Volume per atom and density for crystals that contain arsenic

For 19 crystals that contain arsenic, the volume per atom and density below were calculated with PET-OMat-S using UPET 0.3.1. The mean atomic mass is not calculated but follows from the formula.

| crystal | volume per atom (Å³) | mean atomic mass (u) | density (g/cm³) |
|---|---|---|---|
| Cd2AsI (P-6m2) | 28.3 | 106.66 | 6.3 |
| Ga2In2BiSbAs2 (Pm) | 30.7 | 106.21 | 5.8 |
| Sn6SbAs3 (R-3m) | 32.7 | 105.88 | 5.4 |
| CdHgAs4 (F222) | 27.1 | 102.11 | 6.2 |
| AlGaIn4Sb4As2 (Cm) | 31.8 | 99.41 | 5.2 |
| Ga3In3Sb2As4 (Cm) | 28.8 | 91.40 | 5.3 |
| ZnSnAs2 (R3m) | 26.4 | 83.48 | 5.3 |
| Ga4Sb2AsP (P1) | 26.0 | 78.54 | 5.0 |
| Ga4SbAs2P (R3m) | 24.6 | 72.68 | 4.9 |
| Ta2V2Si4As3P (I4mm) | 15.1 | 69.32 | 7.6 |
| Al4Sb3As (P3m1) | 28.5 | 68.52 | 4.0 |
| Ga3InAs2P2 (P3m1) | 23.7 | 66.97 | 4.7 |
| Ga2AsP (P-4m2) | 22.3 | 61.34 | 4.6 |
| Cu3AsSe2S2 (Cmm2) | 20.3 | 60.95 | 5.0 |
| Al5GaAs6 (Cm) | 23.6 | 54.51 | 3.8 |
| Al2Ga4As3P3 (P1) | 22.2 | 54.21 | 4.0 |
| Al3Ga3As2N4 (Pmm2) | 14.5 | 41.33 | 4.7 |
| B2AsN (P3m1) | 9.9 | 27.64 | 4.6 |
| Al2BAsN4 (Pm) | 9.8 | 24.47 | 4.2 |

A higher density tends to go with a higher mean atomic mass. Ta2V2Si4As3P is an exception: its density is higher than that of AlGaIn4Sb4As2 (7.6 g/cm³ against 5.2 g/cm³), yet its mean atomic mass is lower (69.32 u against 99.41 u).

More room per atom makes AlGaIn4Sb4As2 the less dense crystal: 31.8 Å³, compared with 15.1 Å³ for Ta2V2Si4As3P. This more than offsets its heavier atoms. Another exception concerns Al3Ga3As2N4, whose density of 4.7 g/cm³ is higher than the 4.0 g/cm³ of Al4Sb3As, but whose mean atomic mass of 41.33 u is lower than the 68.52 u of Al4Sb3As. Although its atoms are heavier, Al4Sb3As is the less dense of the two because they take up more room: 28.5 Å³ per atom against 14.5 Å³ for Al3Ga3As2N4. Mean density: 4.3 g/cm³ for the 6 crystals that contain aluminium, 5.4 g/cm³ for the rest. Of these crystals, Ta2V2Si4As3P has the highest density, at 7.6 g/cm³, and Al5GaAs6 the lowest density, at 3.8 g/cm³.